Using the unnamed code with r2SCAN, the density and volume per atom of 12 crystals of the CsCl type were calculated, and they are listed in the following table. The column for mean atomic mass follows from the formula of each crystal and does not depend on the calculations.

| crystal | density (g/cm³) | volume per atom (Å³) | mean atomic mass (u) |
|---|---|---|---|
| NaH | 1.6 | 12.6 | 12.00 |
| CO | 3.0 | 7.7 | 14.00 |
| CsC | 3.7 | 32.7 | 72.46 |
| CsCl | 3.9 | 35.5 | 84.18 |
| CsH | 4.0 | 27.7 | 66.96 |
| LaMg | 4.3 | 31.5 | 81.61 |
| ZrC | 6.9 | 12.4 | 51.62 |
| CoO | 7.0 | 8.9 | 37.47 |
| GdAg | 9.0 | 24.4 | 132.56 |
| YHg | 9.5 | 25.4 | 144.75 |
| TiAu | 11.9 | 17.0 | 122.42 |
| YbOs | 16.4 | 18.4 | 181.64 |

As a tendency, the mean atomic mass increases with the density, so crystals with a higher density mostly show a higher mean atomic mass. The tendency does not hold for CoO and CsCl. Although the density of CoO is higher (7.0 g/cm³ against 3.9 g/cm³), its mean atomic mass is lower (37.47 u against 84.18 u). The atoms of CsCl take up more room than those of CoO, at 35.5 Å³ against 8.9 Å³. This is why CsCl is the less dense of the two, even though its atoms are heavier. YbOs has the highest density in the table, 16.4 g/cm³, and NaH has the lowest, 1.6 g/cm³.